The table below gives the mean nearest-neighbour distance and surface energy of 19 films with (010) faces. All values were calculated with PET-OMat-S in UPET.

| crystal | crystal structure | film | mean nearest-neighbour distance (Å) | surface energy (J/m²) |
|---|---|---|---|---|
| ZrHf2Ti2N5(010) | Imm2 | 4.4 Å | 2.14 | 1.15 |
| GeSnTe2(010) | Cm | 8.6 Å | 2.86 | 0.19 |
| ZrHfO4(010) | Cmmm | 3.5 Å | 2.05 | 1.79 |
| HfNb2CN2(010) | Imm2 | 4.4 Å | 2.16 | 1.31 |
| FeNiB2(010) | Pmn2_1 | 10.4 Å | 1.93 | 2.10 |
| Hf2TiC3(010) | Cmmm | 20.3 Å | 2.23 | 1.67 |
| Al3Ni(010) | C2/m | 8.3 Å | 2.55 | 1.11 |
| Hf2CN(010) | C2/m | 6.5 Å | 2.13 | 2.87 |
| Al3SbAs2(010) | Imm2 | 12.4 Å | 2.51 | 0.71 |
| Ga4SbAs2P(010) | Cm | 10.3 Å | 2.45 | 0.49 |
| HfO2(010) | P2_1/c | 5.2 Å | 1.97 | 2.41 |
| Y3Ru(010) | Pnma | 4.5 Å | 2.72 | 0.84 |
| Sr2LiGe3(010) | Pnnm | 5.9 Å | 2.82 | 0.35 |
| ZrSiGe(010) | Fdd2 | 6.8 Å | 2.65 | 1.45 |
| Pd2SiGe(010) | P2_1/m | 6.9 Å | 2.42 | 1.05 |
| Si2Ge3Pb(010) | Imm2 | 6.1 Å | 2.49 | 0.84 |
| TiCoNi2Si2(010) | Pmc2_1 | 20.5 Å | 2.32 | 2.08 |
| CaSc2ZrO6(010) | P2_1/c | 5.1 Å | 2.00 | 0.67 |
| Ta2NbC3(010) | Immm | 9.0 Å | 2.16 | 1.16 |

The largest mean nearest-neighbour distance in the table belongs to GeSnTe2(010), at 2.86 Å. The smallest belongs to FeNiB2(010), at 1.93 Å. If one sorts the crystals by mean nearest-neighbour distance, the surface energy mostly moves the other way: a larger mean nearest-neighbour distance tends to come with a lower surface energy. One exception is ZrSiGe(010). Its mean nearest-neighbour distance is larger than that of CaSc2ZrO6(010) (2.65 Å against 2.00 Å), and still its surface energy, at 1.45 J/m², is higher than that of CaSc2ZrO6(010), at 0.67 J/m².